For 8 crystals of space group P-1 that contain oxygen we calculated the lattice parameter a, lattice parameter b and density with PET-MAD-S 1.6, using UPET, and the results are collected in the following table.

| crystal | a (Å) | b (Å) | density (g/cm³) |
|---|---|---|---|
| LuNb4AgO12 | 6.021 | 7.27 | 4.511 |
| LuV4AgO12 | 5.649 | 7.10 | 4.213 |
| LuTa4AgO12 | 5.315 | 6.98 | 8.180 |
| VCdBiO6 | 5.289 | 6.94 | 6.519 |
| La4LuSc3O12 | 5.690 | 5.84 | 6.480 |
| Ta2NbWO8 | 4.962 | 5.65 | 9.162 |
| ZrHfSiGeO8 | 4.600 | 5.48 | 6.518 |
| HfSiGeSnO8 | 4.565 | 5.44 | 7.010 |

On the whole, the lattice parameter a goes up with the lattice parameter b: where the lattice parameter b is larger, the lattice parameter a tends to be larger too. The tendency does not hold everywhere. Compare LuTa4AgO12 and La4LuSc3O12: the lattice parameter b is 6.98 Å for LuTa4AgO12 and 5.84 Å for La4LuSc3O12, while the lattice parameter a is 5.315 Å for LuTa4AgO12 and 5.690 Å for La4LuSc3O12, so the lattice parameter a of LuTa4AgO12 is smaller. Of the crystals in the table, LuNb4AgO12 has the largest lattice parameter a, at 6.021 Å, and HfSiGeSnO8 has the smallest lattice parameter a, at 4.565 Å.